Volume per atom and Fermi velocity for a set of crystals with the Heusler structure that contain tin

This entry collects 12 crystals with the Heusler structure that contain tin. For each one, the volume per atom and Fermi velocity were calculated with LDA, and the runs were done in SIESTA 5.4.2.

| crystal | volume per atom (Å³) | mean Fermi velocity (×10⁵ m/s) |
|---|---|---|
| Au2PdSn | 17.148 | 7.644 |
| TiNi2Sn | 13.322 | 3.112 |
| FeIr2Sn | 14.782 | 1.716 |
| NiAg2Sn | 15.939 | 6.480 |
| Mn2WSn | 13.409 | 2.900 |
| LiNi2Sn | 12.637 | 5.530 |
| TiFe2Sn | 13.006 | 1.940 |
| Li2CdSn | 17.143 | 9.906 |
| LiPt2Sn | 15.245 | 8.010 |
| NiAu2Sn | 16.278 | 5.918 |
| FeRu2Sn | 14.343 | 3.144 |
| Cu2AgSn | 14.884 | 12.671 |

As a rough rule in this set, the larger the volume per atom, the higher the Fermi velocity, with some pairs breaking the pattern. FeIr2Sn runs against this trend. Its volume per atom is larger than that of LiNi2Sn (14.782 Å³ against 12.637 Å³), yet its Fermi velocity is lower (1.716 ×10⁵ m/s against 5.530 ×10⁵ m/s). Of all entries, Au2PdSn has the largest volume per atom (17.148 Å³) and LiNi2Sn has the smallest volume per atom (12.637 Å³). Although the volume per atom of FeIr2Sn (14.782 Å³) nearly matches that of Cu2AgSn (14.884 Å³), the Fermi velocity of FeIr2Sn is 1.716 ×10⁵ m/s, well away from the 12.671 ×10⁵ m/s of Cu2AgSn. As a rule, LDA underestimates volumes slightly. The densities are therefore slightly higher than measured ones.